This table gives calculated values of the maximum zone-centre phonon frequency without LO shift and minimum optical phonon frequency for 14 crystals of space group P-62m. The calculations used PET-OMat-S and were carried out in UPET.

```json
[
  {"crystal": "Li6CoPb2", "max. phonon at Γ, no LO shift (cm⁻¹)": 340, "min. optical phonon at Γ (cm⁻¹)": -53.99},
  {"crystal": "NbMoSi", "max. phonon at Γ, no LO shift (cm⁻¹)": 444, "min. optical phonon at Γ (cm⁻¹)": 79.53},
  {"crystal": "Ti3W3SiGe2", "max. phonon at Γ, no LO shift (cm⁻¹)": 469, "min. optical phonon at Γ (cm⁻¹)": 119.01},
  {"crystal": "Sc3Al3Ga2Ru", "max. phonon at Γ, no LO shift (cm⁻¹)": 352, "min. optical phonon at Γ (cm⁻¹)": 136.76},
  {"crystal": "MnFeBi", "max. phonon at Γ, no LO shift (cm⁻¹)": 209, "min. optical phonon at Γ (cm⁻¹)": -53.87},
  {"crystal": "VPdSi", "max. phonon at Γ, no LO shift (cm⁻¹)": 380, "min. optical phonon at Γ (cm⁻¹)": 98.08},
  {"crystal": "Hf3Co3SiGe2", "max. phonon at Γ, no LO shift (cm⁻¹)": 331, "min. optical phonon at Γ (cm⁻¹)": 53.06},
  {"crystal": "CrGaP", "max. phonon at Γ, no LO shift (cm⁻¹)": 369, "min. optical phonon at Γ (cm⁻¹)": 113.79},
  {"crystal": "Rb5CuSe3", "max. phonon at Γ, no LO shift (cm⁻¹)": 160, "min. optical phonon at Γ (cm⁻¹)": 24.46},
  {"crystal": "CoMoGe", "max. phonon at Γ, no LO shift (cm⁻¹)": 297, "min. optical phonon at Γ (cm⁻¹)": 96.07},
  {"crystal": "ZrRuBi", "max. phonon at Γ, no LO shift (cm⁻¹)": 210, "min. optical phonon at Γ (cm⁻¹)": -69.70},
  {"crystal": "VPtSi", "max. phonon at Γ, no LO shift (cm⁻¹)": 411, "min. optical phonon at Γ (cm⁻¹)": 91.75},
  {"crystal": "Mn2NiPtSb2", "max. phonon at Γ, no LO shift (cm⁻¹)": 228, "min. optical phonon at Γ (cm⁻¹)": -38.22},
  {"crystal": "VNiSi", "max. phonon at Γ, no LO shift (cm⁻¹)": 419, "min. optical phonon at Γ (cm⁻¹)": 137.98}
]
```

As a rule, though with some deviations, the crystals whose minimum optical phonon frequency is higher are also those whose maximum zone-centre phonon frequency without LO shift is higher. Sc3Al3Ga2Ru and NbMoSi do not follow the tendency. The minimum optical phonon frequency is 136.76 cm⁻¹ for Sc3Al3Ga2Ru and 79.53 cm⁻¹ for NbMoSi, so higher for Sc3Al3Ga2Ru, while the maximum zone-centre phonon frequency without LO shift of Sc3Al3Ga2Ru (352 cm⁻¹) is lower than that of NbMoSi (444 cm⁻¹). For the crystals VNiSi 137.98 cm⁻¹, VPdSi 98.08 cm⁻¹, VPtSi 91.75 cm⁻¹, related by substitution of one element down a group of the periodic table, each step brings a decrease in the minimum optical phonon frequency. By convention, imaginary phonon frequencies are listed in the table as negative numbers. Their presence means that the crystal is unstable in the form considered.